Films that contain aluminium: surface energy and band gap

Each row gives the surface energy and band gap of one of 13 films that contain aluminium, as calculated with r2SCAN+rVV10 in the unnamed plane-wave code.

```
crystal,crystal structure,film,surface energy (J/m²),band gap (eV)
AlWO4(110),C2/m,4.8 Å,1.711,1.3
ThAl2(11-20),P6/mmm,6.6 Å,1.717,0.0
Al3NiPt(11-20),P3m1,8.3 Å,1.896,0.0
ScAl2GaP4(110),P4/mmm,7.7 Å,0.783,0.0
Al3GaP2N2(11-20),P3m1,8.7 Å,0.612,1.3
Mg2AlAgS4(100),I-42m,8.5 Å,1.081,1.9
SrAlGaSe4(101),P4/nbm,4.8 Å,0.424,2.8
Al4CoIr2(0001),R-3m,13.3 Å,1.839,0.0
AlInCu2O4(10-10),P-3m1,8.1 Å,0.887,0.6
Ti3Al2Mo(10-10),P-3m1,11.6 Å,2.632,0.0
AlNi(10-10),R-3m,7.1 Å,1.812,0.0
Al6CoNi3Ru2(010),Cmmm,18.7 Å,2.259,0.0
Cs3AlF6(110),Fm-3m,9.8 Å,0.423,5.7
```

The highest surface energy in the table belongs to Ti3Al2Mo(10-10) (2.632 J/m²), the lowest to Cs3AlF6(110) (0.423 J/m²). Crystals with a higher surface energy mostly have a smaller band gap. AlWO4(110) and ScAl2GaP4(110) do not fit. The surface energy is higher for AlWO4(110) (1.711 J/m² against 0.783 J/m²), while the band gap of AlWO4(110) is larger (1.3 eV against 0.0 eV). Nearly equal surface energy does not mean nearly equal band gap. For SrAlGaSe4(101) and Cs3AlF6(110) the surface energy is 0.424 J/m² and 0.423 J/m², the band gap 2.8 eV and 5.7 eV.